# Calculated minimum optical phonon frequency and density of crystals of space group Pmmm

I computed the minimum optical phonon frequency and density of 9 crystals of space group Pmmm at the PBE level with GPAW, and the table below summarizes the values.

```
crystal   min. optical phonon at Γ (cm⁻¹)  density (g/cm³)
TiTaW2                                122             14.9
Ti2AlCu                               153              5.1
VAlB4                                 225              4.1
KLiPdBr4                             -152              3.6
ZrAlB4                                151              4.7
Ta2SiGe                               -91             11.7
BaMgGa4                                35              4.8
BaSrGa4                                65              4.9
TiAlCoMo                              115              6.8
```

TiTaW2 has the highest density in the table, at 14.9 g/cm³, while the lowest density, 3.6 g/cm³, belongs to KLiPdBr4. For these crystals, knowing the density says little about the minimum optical phonon frequency. In this table I list negative frequencies for imaginary modes. An imaginary frequency shows that the structure is not stable in this form.